Table of crystals that contain strontium with band gaps

This table holds band gaps of 7 crystals that contain strontium. None of it is measured. I calculated everything with PBE0 in VASP 6.6.1. I relaxed all crystal structures with PBE before these calculations. The mean atomic mass column comes straight from the formula.

```json
[
  {"crystal": "Sr4ZrHfTi2O12", "structure": "I4/mmm", "mean atomic mass (u)": 45.40, "band gap (eV)": 4.56},
  {"crystal": "SrCaTi2O6", "structure": "Cmcm", "mean atomic mass (u)": 31.94, "band gap (eV)": 4.21},
  {"crystal": "SrSnO3", "structure": "Pnma", "mean atomic mass (u)": 50.87, "band gap (eV)": 3.85},
  {"crystal": "Sr2TiPbO6", "structure": "I4/m", "mean atomic mass (u)": 52.63, "band gap (eV)": 3.65},
  {"crystal": "SrMg2N2", "structure": "P-3m1", "mean atomic mass (u)": 32.85, "band gap (eV)": 3.46},
  {"crystal": "K5Sr2Sb3", "structure": "I4/mmm", "mean atomic mass (u)": 73.60, "band gap (eV)": 1.68},
  {"crystal": "K5Sr2Bi3", "structure": "I4/mmm", "mean atomic mass (u)": 99.77, "band gap (eV)": 1.02}
]
```

Crystals with a higher mean atomic mass mostly have a smaller band gap. Compare SrSnO3 and SrMg2N2. The mean atomic mass of SrSnO3 is higher (50.87 u against 32.85 u), but its band gap, 3.85 eV, is larger than that of SrMg2N2, 3.46 eV. Sr4ZrHfTi2O12 has the largest band gap in the table, 4.56 eV. K5Sr2Bi3 has the smallest, 1.02 eV. I split the table: 4 crystals contain oxygen, with a mean band gap of 4.07 eV. The rest have a mean of 2.05 eV.